Calculated density and density of states near the Fermi level of crystals that contain lanthanum

For 9 crystals that contain lanthanum, the density and density of states near the Fermi level given here were calculated with r2SCAN+rVV10, using VASP.

| crystal | structure | density (g/cm³) | DOS within 0.2 eV of the Fermi level (states/eV per atom) |
|---|---|---|---|
| LaAuO3 | cubic perovskite | 9.1 | 0.146 |
| LaPd2Ge2 | I4/mmm | 8.5 | 0.507 |
| LaBi | rock salt | 7.9 | 0.093 |
| LaCuO3 | cubic perovskite | 7.4 | 0.218 |
| LaAgO3 | cubic perovskite | 7.4 | 0.167 |
| LaInN2 | P4/mmm | 7.4 | 0.263 |
| LaFeGe3 | I4mm | 7.4 | 0.474 |
| La3InO | Pm-3m | 7.0 | 0.574 |
| La3AlC | Pm-3m | 5.4 | 0.614 |

As a rule, though with some exceptions, the crystals with the higher densities have the lower densities of states near the Fermi level. Not every pair follows the pattern. For LaPd2Ge2 and LaAgO3, the densities are 8.5 g/cm³ and 7.4 g/cm³, so LaPd2Ge2 has the higher density, yet the densities of states near the Fermi level are 0.507 states/eV per atom and 0.167 states/eV per atom, and the density of states near the Fermi level of LaPd2Ge2 is the higher one. At 9.1 g/cm³, the density of LaAuO3 is the highest listed here. The lowest value, 5.4 g/cm³, is that of La3AlC.